For 16 point defects in crystals that contain hafnium, the density of states near the Fermi level and defect formation energy were calculated with PBEsol, using CP2K 2026.2. The results are given in the following table.

```
crystal     crystal structure                                                                         defect  DOS within 0.4 eV of the Fermi level (states/eV per atom)  defect formation energy (eV)
ZrHfC2                 P4/nmm                                            Zr-on-Hf antisite, cell of 32 atoms                                                      0.150                           0.3
HfNbCN                  P-6m2                                               N interstitial, cell of 33 atoms                                                      0.206                           2.9
Hf2SiGeTe2              P-4m2                                            Si-on-Te antisite, cell of 24 atoms                                                      0.240                           1.7
ZrHfN2                  P-6m2  Zr-on-Hf antisite, −1.2% biaxial strain in the (0001) plane, cell of 36 atoms                                                      0.251                           0.2
HfTa2NbC4                P2/m                                     Ta vacancy (site 2 of 2), cell of 31 atoms                                                      0.261                           6.0
HfN                 rock salt                                               N interstitial, cell of 33 atoms                                                      0.276                           6.7
ZrHfCN                   P3m1                                               H interstitial, cell of 37 atoms                                                      0.289                           0.5
HfNb3C4                  R-3m                                               C interstitial, cell of 33 atoms                                                      0.305                           4.8
HfGe2                    Cmcm                                               H interstitial, cell of 31 atoms                                                      0.308                           1.1
Hf3TiN4                 Pm-3m                                            Hf-on-Ti antisite, cell of 32 atoms                                                      0.325                          -0.3
HfSnTe2S2                Imma                                            Sn-on-Hf antisite, cell of 24 atoms                                                      0.345                           3.1
Hf2TiNbN4                Pmmm                                               O interstitial, cell of 33 atoms                                                      0.353                           0.2
HfTiGa4                 I-4m2                                                   Ti vacancy, cell of 23 atoms                                                      0.363                           1.9
HfTiSi4                  F222                                    Si vacancy (10-fold site), cell of 35 atoms                                                      0.409                           2.7
HfTi3CN                  Amm2                                                   Hf vacancy, cell of 23 atoms                                                      0.679                           4.8
ZrHf                  WC type           Zr vacancy, +3% biaxial strain in the (0001) plane, cell of 35 atoms                                                      0.962                           2.3
```

No clear relation between the defect formation energy and the density of states near the Fermi level was evident in this table.